# Volume per atom, formation energy and elastic constant C12 of crystals of space group Pm-3m that contain boron

The table below gives volume per atom, formation energy and elastic constant C12 for 8 crystals of space group Pm-3m that contain boron, all calculated with PET-OMAD-S using UPET 0.3.1.

<table>
<tr><th>crystal</th><th>volume per atom (Å³)</th><th>formation energy (eV/atom)</th><th>C12 (GPa)</th></tr>
<tr><td>YRh3B</td><td>14.252</td><td>-0.7856</td><td>112.2</td></tr>
<tr><td>Sc3PbB</td><td>19.829</td><td>-0.5543</td><td>24.2</td></tr>
<tr><td>SrB6</td><td>10.390</td><td>-0.4455</td><td>3.9</td></tr>
<tr><td>Ti3PbB</td><td>16.052</td><td>-0.4068</td><td>57.0</td></tr>
<tr><td>YB6</td><td>9.670</td><td>-0.4016</td><td>76.0</td></tr>
<tr><td>Ti3AlB</td><td>15.196</td><td>-0.3992</td><td>48.1</td></tr>
<tr><td>CaB6</td><td>10.049</td><td>-0.3965</td><td>11.0</td></tr>
<tr><td>LaB6</td><td>10.326</td><td>-0.3909</td><td>158.8</td></tr>
</table>

Knowing the formation energy of a crystal here tells you little about its elastic constant C12. YB6 and CaB6 are close in formation energy, at -0.4016 eV/atom and -0.3965 eV/atom, yet their elastic constants C12 are 76.0 GPa and 11.0 GPa.